# Films that contain silicon: surface energy, mean nearest-neighbour distance and density of states near the Fermi level

Below are the surface energy, mean nearest-neighbour distance and density of states near the Fermi level of 6 films that contain silicon. All values come from PBEsol calculations run in GPAW.

| crystal | crystal structure | film | surface energy (J/m²) | mean nearest-neighbour distance (Å) | DOS within 0.2 eV of the Fermi level (states/eV per atom) |
|---|---|---|---|---|---|
| CaAlSi(11-20) | P-6m2 | 4.2 Å | 1.1 | 2.633 | 1.16 |
| Ta3SiGe5(001) | C2 | 13.4 Å | 2.0 | 2.615 | 0.64 |
| NbInSi2(11-20) | R3m | 6.9 Å | 1.1 | 2.548 | 0.50 |
| W2MoSi4Ge2(010) | C2/m | 4.6 Å | 2.2 | 2.523 | 0.57 |
| Co2NiSi6(11-20) | P-3m1 | 5.6 Å | 1.9 | 2.288 | 0.52 |
| TaSi2C3(11-20) | P3m1 | 8.5 Å | 1.3 | 1.802 | 0.39 |

Across the table, the mean nearest-neighbour distance tends to be larger in crystals whose density of states near the Fermi level is higher. W2MoSi4Ge2(010) and NbInSi2(11-20) go against this tendency. The density of states near the Fermi level of W2MoSi4Ge2(010) is higher (0.57 states/eV per atom against 0.50 states/eV per atom), yet its mean nearest-neighbour distance is smaller: 2.523 Å against 2.548 Å. Of all entries, CaAlSi(11-20) has the largest mean nearest-neighbour distance (2.633 Å) and TaSi2C3(11-20) the smallest (1.802 Å).